### Volume per atom and elastic constant C33 for a set of crystals that contain mercury

The table lists the volume per atom and elastic constant C33 of 9 crystals that contain mercury, calculated with PET-OMAD-S in UPET 0.3.1.

```
crystal      structure  volume per atom (Å³)  C33 (GPa)
BaSrHgBi2         P3m1                36.142         50
K2HgO2          I4/mmm                20.966         97
Mg2BeHg2Te5        R3m                31.584         74
CuAgHgSiSe4        I-4                23.477         74
AlHgBiTe4          I-4                33.891         27
Zn3CdHgS5          R3m                21.417        127
MgHgS2          P6_3mc                23.864         88
Al2HgTe4         P-42m                31.640         40
Mg2Cd2HgTe5        R3m                33.945         58
```

Crystals with a larger volume per atom tend to have a lower elastic constant C33. BaSrHgBi2 deviates from this trend: its volume per atom (36.142 Å³) exceeds that of AlHgBiTe4 (33.891 Å³), yet its elastic constant C33 (50 GPa) is higher than that of AlHgBiTe4 (27 GPa).